Lattice parameter a and formation energy of crystals of space group P3m1 that contain carbon

Here are calculated values for 11 crystals of space group P3m1 that contain carbon, covering lattice parameter a and formation energy, obtained with r2SCAN using VASP 6.6.1. The mean atomic mass does not depend on the calculations at all, as it is fixed by the formula.

```
crystal	mean atomic mass (u)	a (Å)	formation energy (eV/atom)
SnPb2C	136.28	3.61	0.7609
Si5C	25.41	3.60	0.2646
V4GeSnC4	44.32	3.35	0.1548
Si5Ge3PbC3	50.13	3.28	0.2563
TaW5CN5	98.52	3.21	-0.0163
Si5C3	22.06	3.19	0.0837
HfNb5CN5	60.42	3.16	-1.2420
TiSi3C4	22.52	3.14	-0.2833
Nb3VSiC3	49.22	3.13	-0.6190
GaSiCN	30.96	3.12	-0.5579
TaW2Mo3C6	75.71	2.93	-0.2254
```

There is a general tendency for the lattice parameter a to be larger where the formation energy is higher, with some exceptions. One pair that goes against the trend is TaW2Mo3C6 and HfNb5CN5. The formation energy is -0.2254 eV/atom for TaW2Mo3C6 and -1.2420 eV/atom for HfNb5CN5, while the lattice parameter a is 2.93 Å and 3.16 Å, so the lattice parameter a of TaW2Mo3C6 is smaller despite its higher formation energy. The lattice parameter a is largest for SnPb2C, at 3.61 Å, and smallest for TaW2Mo3C6, at 2.93 Å.